Below are 13 point defects in crystals that contain magnesium with their distance to the site's neighbours, change in volume per atom and maximum gap near the Fermi level. The values come from calculations with LDA, run in CP2K.

| crystal | crystal structure | defect | mean distance to neighbours (Å) | change in volume (%) | max. gap near the Fermi level (eV) |
|---|---|---|---|---|---|
| MgSiO3 | Imm2 | 25% Al | 1.87 | 2.4 | 4.7 |
| Mg6ZnCdO8 | P2/m | 6.25% F | 2.24 | 2.8 | 2.2 |
| Mg3Zn5S8 | Pm | Al-doped, cell of 32 atoms | 2.30 | 1.1 | 2.1 |
| Mg2ZnO3 | P3m1 | 8.33% Al | 1.80 | -0.1 | 1.5 |
| MgZnO2 | Cm | La-doped, cell of 24 atoms | 2.25 | 6.7 | 1.4 |
| Mg2ZnCdO4 | Pm | 12.5% Bi | 2.27 | 4.1 | 1.4 |
| Mg4CdS5 | R3m | 20% I | 3.04 | 11.1 | 1.1 |
| MgZn5O6 | R3 | 8.33% Cl | 2.42 | 5.9 | 1.0 |
| MgZn3O4 | P3m1 | La-doped, cell of 32 atoms | 2.23 | 5.0 | 0.9 |
| MgSc2Se4 | I4_1/amd | Cu-doped, cell of 28 atoms | 2.40 | -2.4 | 0.6 |
| MgHgS2 | R3m | Ga-doped, +1.5% biaxial strain in the (0001) plane, cell of 28 atoms | 2.31 | -0.7 | 0.6 |
| MgPbSeS | P-6m2 | 12.5% Al, +1.6% biaxial strain in the (0001) plane | 2.68 | 0.2 | 0.3 |
| Mg2Ge | antifluorite | Sn-doped, cell of 24 atoms | 2.82 | 2.2 | 0.3 |

The mean maximum gap near the Fermi level is 1.9 eV for the 7 crystals that contain oxygen and 0.8 eV for the rest. A larger maximum gap near the Fermi level goes with a smaller distance to the site's neighbours in most cases here. Not every pair fits. For Al-doped Mg3Zn5S8 the maximum gap near the Fermi level is 2.1 eV, for La-doped MgZn3O4 it is 0.9 eV, so Al-doped Mg3Zn5S8 has the larger maximum gap near the Fermi level. Its distance to the site's neighbours, 2.30 Å, is still larger than that of La-doped MgZn3O4, 2.23 Å.